**Computed band gap and ionisation energy for sheets that contain bromine**

We calculated the band gap and ionisation energy of 10 sheets that contain bromine with LDA, using GPAW 26.7.0, and list them in the following table. The geometries come from a prior relaxation with PBE+D3(BJ).

| crystal | form | band gap (eV) | ionisation energy (eV) |
|---|---|---|---|
| YBr3 | 2 layers | 3.59 | 7.489 |
| MgZnBr4 | 2 layers | 3.40 | 7.397 |
| InBr3 | single layer | 2.78 | 7.097 |
| BiBr3 | 2 layers | 2.69 | 6.982 |
| AuBr | 5 layers | 1.39 | 5.518 |
| AgSbBr4 | 3 layers | 1.25 | 6.242 |
| NbIBrO | single layer | 0.69 | 5.406 |
| NbInP2Br2 | single layer | 0.36 | 6.039 |
| NiBr2 | 3 layers | 0.29 | 5.959 |
| Nb3Br8 | 2 layers | 0.23 | 4.763 |

Nb3Br8 sits at the bottom of the ionisation energy range with 4.763 eV, and YBr3 at the top with 7.489 eV. In most cases, the larger the band gap, the higher the ionisation energy. Compared with NbInP2Br2, AuBr has a larger band gap (1.39 eV versus 0.36 eV) and yet a lower ionisation energy (5.518 eV versus 6.039 eV). NbIBrO and NiBr2 likewise deviate from the trend. With 0.69 eV, the band gap of NbIBrO is larger than the 0.29 eV of NiBr2, but the ionisation energy of NbIBrO is lower: 5.406 eV against 5.959 eV. The mean ionisation energy is 5.403 eV among the 3 crystals that contain niobium and 6.669 eV among the rest.